Computed ionisation energy, electron affinity and minimum direct gap for a set of sheets that contain indium

Listed below are 6 sheets that contain indium with their ionisation energy, electron affinity and minimum direct gap. All values were computed with PBEsol+D3(BJ) using GPAW. Structures: relaxed with PBE+D3(BJ) prior to these calculations.

| crystal | form | ionisation energy (eV) | electron affinity (eV) | minimum direct gap (eV) |
|---|---|---|---|---|
| InS | 4 layers | 5.827 | 4.83 | 1.00 |
| GaInSe2 | 4 layers | 5.137 | 4.54 | 0.69 |
| InSe | turned 180°, Se over In | 5.506 | 4.49 | 1.08 |
| GaIn3Se3S | single layer | 6.055 | 4.45 | 1.71 |
| InTe | single layer | 5.507 | 3.95 | 1.61 |
| InCuTe2 | 2 layers | 4.286 | 3.84 | 0.44 |

Of the crystals listed, GaIn3Se3S has the largest minimum direct gap (1.71 eV) and InCuTe2 the smallest (0.44 eV). The table shows a broad positive relation between minimum direct gap and ionisation energy: a larger minimum direct gap usually accompanies a higher ionisation energy. Counter to this, InSe combines a larger minimum direct gap than InS (1.08 eV against 1.00 eV) with a lower ionisation energy (5.506 eV against 5.827 eV).